Maximum atomic spin moment, transverse speed of sound, minimum direct gap and shear modulus of crystals that contain fluorine

For 7 crystals that contain fluorine, we calculated the maximum atomic spin moment, transverse speed of sound, minimum direct gap and shear modulus with r2SCAN, using VASP. The results are collected in the table below.

| crystal | max. spin moment of an atom (μB) | transverse speed of sound (km/s) | minimum direct gap (eV) | shear modulus (GPa) |
|---|---|---|---|---|
| MnF2 (rutile) | 4.6 | 2.716 | 3.1 | 29.16 |
| CoF2 (rutile) | 2.7 | 2.796 | 1.8 | 36.42 |
| FeF2 (rutile) | 3.7 | 2.831 | 1.2 | 34.74 |
| MnF2 (P4_2/mnm) | 4.6 | 2.722 | 3.1 | 29.37 |
| NiF2 (rutile) | 1.7 | 2.959 | 3.0 | 42.55 |
| NiF2 (P4_2/mnm) | 1.7 | 2.967 | 3.0 | 42.80 |
| FeF2 (P4_2/mnm) | 3.7 | 2.837 | 1.2 | 34.87 |

The transverse speed of sound ranges from 2.716 km/s for MnF2 (rutile) to 2.967 km/s for NiF2 (P4_2/mnm). A higher transverse speed of sound is mostly accompanied by a higher shear modulus in this set, though not in every case. Compared with CoF2, FeF2 (rutile) has a higher transverse speed of sound (2.831 km/s versus 2.796 km/s) but a shear modulus that is lower (34.74 GPa versus 36.42 GPa), contrary to the general tendency.